Below are 8 crystals that contain beryllium with their mean nearest-neighbour distance and minimum direct gap, each calculated with LDA using ABINIT 10.8.3.

```
crystal    structure  mean nearest-neighbour distance (Å)  minimum direct gap (eV)
LiBeSb        P4/nmm                                2.595                     0.87
LiBeAs        P4/nmm                                2.389                     1.31
LiBeP         P4/nmm                                2.302                     1.55
MgBeSe2         P3m1                                2.288                     2.62
Be2HgS3         P3m1                                2.126                     1.11
BeS      zinc blende                                2.077                     5.49
BeO        rock salt                                1.789                     9.12
BeO         wurtzite                                1.625                     8.04
```

Where the minimum direct gap is larger, the mean nearest-neighbour distance is mostly smaller. LiBeP runs against this: its minimum direct gap is larger than that of Be2HgS3 (1.55 eV against 1.11 eV), but its mean nearest-neighbour distance is larger (2.302 Å against 2.126 Å). Series with one element replaced down its group: LiBeP 1.55 eV, LiBeAs 1.31 eV, LiBeSb 0.87 eV. Each step lowers the minimum direct gap.